For 6 crystals with the rutile structure, the lattice parameter c, band gap and mean nearest-neighbour distance were calculated with vdW-DF-cx. The program used was SIESTA 5.4.2. The table below shows the results. The mean atomic mass follows from the chemical formula alone, so it is not a calculated result.

| crystal | mean atomic mass (u) | c (Å) | band gap (eV) | mean nearest-neighbour distance (Å) |
|---|---|---|---|---|
| Ti2N | 36.58 | 3.019 | 0.0 | 2.06 |
| NbO2 | 41.63 | 2.898 | 0.0 | 2.02 |
| PtO2 | 75.69 | 3.230 | 0.0 | 1.98 |
| SnO2 | 50.24 | 3.278 | 0.2 | 2.09 |
| HfO2 | 70.16 | 3.222 | 3.8 | 2.08 |
| GeO2 | 34.88 | 2.939 | 0.8 | 1.91 |

Of all crystals in the table, SnO2 has the largest lattice parameter c and NbO2 the smallest. In general, the lattice parameter c is larger where the mean atomic mass is higher, although there are exceptions. Compare NbO2 and Ti2N. NbO2 has the higher mean atomic mass, 41.63 u against 36.58 u. Its lattice parameter c, however, is smaller: 2.898 Å against 3.019 Å.